Below are 13 point defects in crystals that contain silicon. For each one, the table gives maximum atomic spin moment and outward shift of the neighbours. The values come from PBEsol calculations in the unnamed plane-wave code.

```
crystal	crystal structure	defect	max. spin moment of an atom (μB)	mean outward shift of neighbours (Å)
ScInSi2O7	C2	Si vacancy, cell of 32 atoms	0.78	0.36
ZnSiN2	R3m	Zn-on-N antisite (next to 3 Si and 1 Zn), cell of 28 atoms	0.06	0.27
Mg2SiO4	spinel	Mg-on-Si antisite, cell of 56 atoms	0.23	0.26
HfSiO4	F-43m	Hf vacancy, cell of 23 atoms	0.61	0.17
Ba2SiO4	Pnma	Ba vacancy (20-fold site), cell of 27 atoms	0.33	0.11
Zn4SiSnO8	I-4	Zn vacancy, cell of 27 atoms	0.26	0.10
SiGe5N8	Pm	Ge vacancy (site 1 of 5), cell of 27 atoms	0.63	0.07
ZrHf2Si3N8	P1	N vacancy (site 1 of 8), cell of 27 atoms	0.05	0.07
SiGe3Sn2N8	R3m	Sn vacancy (4-fold site), cell of 27 atoms	0.65	0.04
LaMnSi2	Cmcm	Si vacancy (3-fold site), cell of 31 atoms	1.79	0.03
Co3RuSi4	R3	Co vacancy, cell of 31 atoms	0.24	-0.03
SiC	R3m	C vacancy (site 5 of 5), cell of 69 atoms	0.09	-0.03
ZrTiCoSi2	I-4m2	Si-on-Ti antisite, cell of 25 atoms	0.73	-0.06
```

The maximum atomic spin moment ranges from 0.05 μB for the N vacancy in ZrHf2Si3N8 to 1.79 μB for the Si vacancy in LaMnSi2. Sorting by outward shift of the neighbours gives no clear order in maximum atomic spin moment. The two look unrelated in this set.